### Work function, surface energy and band gap in a set of films that contain aluminium

All values in the table are calculated results: the work function, surface energy and band gap of 12 films that contain aluminium, obtained with PBE in VASP 6.6.1.

```
crystal           crystal structure    film  work function (eV)  surface energy (J/m²)  band gap (eV)
AlCo(10-10)                    R-3m   5.5 Å                 4.2                    1.7           0.00
ZrAlN2(10-10)                 P-3m1  10.4 Å                 3.3                    1.6           0.00
Al3Ni(11-20)                   R-3m   4.3 Å                 4.4                    1.3           0.00
AlCoNi(110)            half-Heusler   9.7 Å                 4.6                    1.4           0.00
AlAg(11-20)                    R-3m  13.3 Å                 4.3                    0.8           0.00
Al2NiCu(110)                 P4/mmm   8.2 Å                 4.6                    1.3           0.00
TiAl4(11-20)                   R-3m   8.8 Å                 3.7                    1.2           0.00
AlNiPdBi(100)                Pmn2_1   6.3 Å                 4.4                    0.9           0.00
Zr2HfAl3Ni3(010)               Amm2  11.9 Å                 3.7                    2.1           0.00
BaAl4(100)                   I4/mmm   9.2 Å                 3.5                    0.8           0.00
TiAl(10-10)                   P-3m1   7.7 Å                 4.0                    1.5           0.00
Mn2AlGa(110)                   Pmmm  13.0 Å                 4.6                    1.5           0.00
```

Knowing the work function of a crystal in this table does not tell us much about its surface energy.